### Calculated bulk modulus and shear modulus across crystals of three elements

Here we have 8 crystals of three elements. Their bulk modulus and shear modulus were computed with PBEsol+U, using VASP.

| crystal | structure | bulk modulus (GPa) | shear modulus (GPa) |
|---|---|---|---|
| FeAsI | Pmn2_1 | 84.7 | 65 |
| CuAgSe | Cmcm | 43.5 | 14 |
| ScNiBi | half-Heusler | 102.1 | 58 |
| FeSbI | Pmn2_1 | 72.3 | 56 |
| TiSiO4 | I-4m2 | 210.4 | 92 |
| ScNiSb | half-Heusler | 115.3 | 70 |
| FePI | Pmn2_1 | 94.2 | 73 |
| PbTiO3 | cubic perovskite | 185.9 | 99 |

Looking at the bulk modulus, TiSiO4 sits at the top with 210.4 GPa, while CuAgSe is at the bottom with 43.5 GPa. The bulk modulus and the shear modulus move in the same direction for most of these crystals, with a higher bulk modulus generally meaning a higher shear modulus.

The tendency does not hold for ScNiBi and FeAsI. The bulk modulus is 102.1 GPa for ScNiBi and 84.7 GPa for FeAsI, while the shear modulus is 58 GPa and 65 GPa respectively, so the shear modulus of ScNiBi is lower. Look at FePI 94.2 GPa, FeAsI 84.7 GPa, FeSbI 72.3 GPa: a single element moves down its group, and the bulk modulus goes down every time.